This report covers 11 crystals of space group P-3m1. Their minimum optical phonon frequency, maximum zone-centre phonon frequency without LO shift and volume per atom were obtained from vdW-DF-C09 calculations carried out in SIESTA and are given in the following table.

| crystal | min. optical phonon at Γ (cm⁻¹) | max. phonon at Γ, no LO shift (cm⁻¹) | volume per atom (Å³) |
|---|---|---|---|
| GaInCu2O4 | 37 | 723.24 | 12.47 |
| Sc2GaN3 | 127 | 648.80 | 10.69 |
| Sc2Zn2S5 | 51 | 381.72 | 18.36 |
| Mg3P2 | 171 | 342.86 | 19.66 |
| NbSn3S8 | -72 | 335.04 | 21.86 |
| Mg3As2 | 112 | 291.64 | 21.44 |
| CdAg2S2 | 87 | 263.53 | 19.18 |
| Mg3Sb2 | 79 | 257.88 | 26.33 |
| MgPb2TeSe2 | 53 | 234.57 | 27.94 |
| Mg3Bi2 | 58 | 231.70 | 28.18 |
| Sn3Se2S | 46 | 204.54 | 26.38 |

At the upper end of the range, Mg3Bi2 reaches a volume per atom of 28.18 Å³. At the lower end stands Sc2GaN3, with 10.69 Å³. The table shows a tendency for the maximum zone-centre phonon frequency without LO shift to decrease as the volume per atom increases, though not without exceptions. NbSn3S8 and CdAg2S2 form an exception: the larger volume per atom belongs to NbSn3S8 (21.86 Å³, compared with 19.18 Å³), whereas its maximum zone-centre phonon frequency without LO shift (335.04 cm⁻¹) is higher than that of CdAg2S2 (263.53 cm⁻¹). As is customary, imaginary phonon frequencies are reported in the table as negative numbers. Their occurrence indicates that this form of the structure is not stable.